This table collects the lattice parameter a and elastic constant C44 of 14 crystals of space group I-4m2 that contain selenium. The values come from PBE calculations carried out in VASP. The mean atomic mass follows directly from each formula and is not a calculated quantity.

```
crystal       a (Å)  mean atomic mass (u)  C44 (GPa)
Zn5Te2SeS2   4.1162                 72.52       33.5
Mg2HgTe2Se   4.5495                 97.23       19.3
Mg3Se2S      4.1695                 43.82       25.2
ScSnSe2I     4.4909                 89.70        7.6
Be4CdSe5     3.7600                 54.33       44.9
Zn5TeSe2S2   4.0496                 67.66       37.2
Cd3Hg2Te4Se  4.6485                132.78       18.6
Hg5Te3Se2    4.6202                154.37       18.4
ZnCd2Se3     4.2625                 87.85       24.0
Cd3Se2S      4.3236                 87.87       22.0
Zn4BeSe5     3.9659                 66.54       39.8
Mg5Se3S2     4.1548                 42.26       25.5
Mg5Te2SeS2   4.3227                 51.98       21.0
Be2HgTe2Se   4.0723                 92.13       33.5
```

Where the elastic constant C44 is higher, the lattice parameter a is mostly smaller. Compare Cd3Hg2Te4Se and ScSnSe2I. The elastic constant C44 is higher for Cd3Hg2Te4Se (18.6 GPa) than for ScSnSe2I (7.6 GPa), while the lattice parameter a is larger for Cd3Hg2Te4Se (4.6485 Å) than for ScSnSe2I (4.4909 Å). Averaged over the 3 crystals that contain beryllium, the elastic constant C44 is 39.4 GPa. The remaining crystals average 22.9 GPa. The elastic constant C44 ranges from 7.6 GPa for ScSnSe2I to 44.9 GPa for Be4CdSe5.